Table: change in volume per atom, distance to the site's neighbours and substitution energy of gold-doped crystals that contain sulfur

Calculated change in volume per atom, distance to the site's neighbours and substitution energy for 7 gold-doped crystals that contain sulfur are tabulated here. Method: PBEsol, program: VASP.

| crystal | crystal structure | defect | change in volume (%) | mean distance to neighbours (Å) | substitution energy (eV) |
|---|---|---|---|---|---|
| Co2NiS4 | spinel | Au-doped, cell of 28 atoms | 3.145 | 2.33 | 1.4 |
| Zn2CdSeS2 | P3m1 | Au-doped, cell of 24 atoms | 0.737 | 2.49 | 2.3 |
| Zn2Cd4Se5S | P3m1 | Au-doped, cell of 36 atoms | 0.386 | 2.57 | 2.1 |
| La2PbS4 | I-42d | Au-doped, cell of 28 atoms | 0.038 | 2.98 | 2.6 |
| MgCd3S4 | R3m | Au-doped, cell of 32 atoms | -0.208 | 2.47 | 4.0 |
| Mg2GaAgS4 | Pmn2_1 | Au-doped, cell of 32 atoms | -0.222 | 2.51 | 0.6 |
| CdZnS2 | P-4m2 | Au-doped, cell of 32 atoms | -0.922 | 2.45 | 2.2 |

The change in volume per atom is largest for Au-doped Co2NiS4 and smallest for Au-doped CdZnS2, at 3.145 % and -0.922 %. The change in volume per atom and the distance to the site's neighbours show no clear relation in this table.